For 6 crystals of space group P4/mmm that contain sulfur, the mean nearest-neighbour distance and density given below were computed with CP2K 2026.2 at the PBE+D3(BJ) level. The mean atomic mass is fixed by the chemical formula and therefore does not depend on the calculations.

```
crystal     mean atomic mass (u)  mean nearest-neighbour distance (Å)  density (g/cm³)
Ba2SO                         81                                 3.04            4.745
CdSnS2                        74                                 2.81            5.541
Cd6TeSe2S3                    88                                 2.77            6.480
NaBiS2                        74                                 2.76            5.401
Lu2SeS                       115                                 2.73            9.447
Mg2SO                         24                                 2.39            2.892
```

Of all entries, Lu2SeS shows the highest density, 9.447 g/cm³, whereas the density of Mg2SO, 2.892 g/cm³, is the lowest. Crystals with a higher mean atomic mass tend to have a higher density.

One departure from the trend concerns Ba2SO and CdSnS2: the mean atomic mass of Ba2SO is higher (81 u versus 74 u), yet its density (4.745 g/cm³) is lower than that of CdSnS2 (5.541 g/cm³). That Ba2SO is less dense than CdSnS2 while having heavier atoms is explained entirely by its larger volume per atom, which is 28.23 Å³ for Ba2SO and 22.12 Å³ for CdSnS2.